**Table of mean nearest-neighbour distance and formation energy for crystals of space group P4/mmm**

For 10 crystals of space group P4/mmm, the mean nearest-neighbour distance and formation energy were calculated with PBEsol, using CP2K, and are collected in the following table. The column with the mean atomic mass is given by the formula alone and is not a calculated result.

| crystal | mean atomic mass (u) | mean nearest-neighbour distance (Å) | formation energy (eV/atom) |
|---|---|---|---|
| WMoO6 | 47 | 1.90 | −2.07 |
| LiInO2 | 38 | 2.01 | −1.41 |
| NbGaCd2O6 | 48 | 2.07 | −1.67 |
| La2LuAlO6 | 58 | 2.10 | −3.20 |
| TiTaC2 | 63 | 2.18 | −0.90 |
| HfTiC2 | 63 | 2.23 | −0.96 |
| Ba3ZnP2O | 79 | 2.51 | −1.24 |
| NiPd | 83 | 2.60 | 0.03 |
| Hg2Ir | 198 | 2.75 | 0.22 |
| SrMgSe2 | 67 | 2.96 | −1.46 |

The mean nearest-neighbour distance and the mean atomic mass broadly rise together: the crystals with a larger mean nearest-neighbour distance mostly have a higher mean atomic mass. An exception is seen with SrMgSe2 and NiPd: SrMgSe2 has the larger mean nearest-neighbour distance (2.96 Å against 2.60 Å), yet its mean atomic mass (67 u) is lower than that of NiPd (83 u). Of all crystals listed, SrMgSe2 has the largest mean nearest-neighbour distance, at 2.96 Å, and WMoO6 the smallest, at 1.90 Å.